**Comparing maximum atomic spin moment and gap between filled and empty levels across point defects in crystals that contain zinc**

Here we have calculated the maximum atomic spin moment and gap between filled and empty levels for 12 point defects in crystals that contain zinc, using HSE06@PBE as the method and GPAW 26.7.0 as the program, and collected the results in a table. The structures used here were not relaxed with the same method but had been relaxed beforehand with PBE.

| crystal | crystal structure | defect | max. spin moment of an atom (μB) | gap between filled and empty levels (eV) |
|---|---|---|---|---|
| ZnH2O2 | – | H vacancy, sheet, cell of 34 atoms | 0.40 | 1.81 |
| Na2ZnSe2 | Ibam | 12.5% N | 0.26 | 1.61 |
| ZnBeO2 | I-42d | Zn vacancy, cell of 31 atoms | 0.28 | 1.62 |
| MgZnGeO4 | I2_12_12_1 | Ge vacancy, cell of 27 atoms | 0.48 | 2.36 |
| ZnSiN2 | R3m | N vacancy (next to 1 Si), cell of 27 atoms | 0.14 | 0.79 |
| MgZn3O4 | Pmm2 | P-doped, cell of 32 atoms | 0.24 | 1.05 |
| MgZnO2 | P-4m2 | Ag-doped, cell of 32 atoms | 0.30 | 1.04 |
| MgHf2ZnO6 | R3 | Mg vacancy, cell of 39 atoms | 0.20 | 0.54 |
| ZnGa2S4 | I-4 | Pb-doped, cell of 35 atoms | 0.11 | 0.76 |
| Zn2SiO4 | I-42d | Si vacancy, cell of 27 atoms | 0.48 | 1.99 |
| ZnAl2O4 | spinel | H interstitial, cell of 29 atoms | 0.20 | 2.03 |
| MgZnF4 | Cmmm | F vacancy (next to 2 Mg and 1 Zn), −2% biaxial strain in the (001) plane, cell of 23 atoms | 0.28 | 1.14 |

Of all the crystals listed, the Ge vacancy in MgZnGeO4 has the largest gap between filled and empty levels (2.36 eV) and the Mg vacancy in MgHf2ZnO6 the smallest (0.54 eV). The maximum atomic spin moment and the gap between filled and empty levels generally go up together here: where the maximum atomic spin moment is larger, the gap between filled and empty levels is usually larger too. An exception can be found in Ag-doped MgZnO2 and the H interstitial in ZnAl2O4. With 0.30 μB, Ag-doped MgZnO2 has a larger maximum atomic spin moment than the H interstitial in ZnAl2O4 with 0.20 μB, yet its gap between filled and empty levels (1.04 eV) is smaller than the gap between filled and empty levels of the H interstitial in ZnAl2O4 (2.03 eV).